# A comparison of change in volume per atom and distance to the site's neighbours in point defects in crystals that contain arsenic

The table below lists the change in volume per atom and distance to the site's neighbours of 9 point defects in crystals that contain arsenic, calculated with PET-OMat-S in UPET.

```
crystal      crystal structure                      defect  change in volume (%)  mean distance to neighbours (Å)
GaAlAs2                     Cm                    16.7% Si                -0.704                            2.464
LaAsO4                  I4_1/a  Sn-doped, cell of 24 atoms                 3.169                            1.982
La6GaAs                 P4/mmm  Ge-doped, cell of 32 atoms                 0.347                            3.442
AlGa5As6                  C222  Ge-doped, cell of 24 atoms                 0.721                            2.517
NaSrAs                   P-62m  Se-doped, cell of 27 atoms                 0.618                            3.136
Ga4In2SbAs5               P3m1                    6.67% Si                -0.623                            2.443
Ta2AsP                    Imm2                    5.56% Hf                 0.646                            2.620
Ag3AsO4                  P-43n  Sn-doped, cell of 32 atoms                 0.489                            1.993
TaNb3Sb2As2               Pmm2                     8.33% W                -0.563                            2.744
```

The change in volume per atom ranges from -0.704 % for GaAlAs2 with 16.7% Si to 3.169 % for Sn-doped LaAsO4. Taken across the table, change in volume per atom and distance to the site's neighbours vary without any evident pattern between them.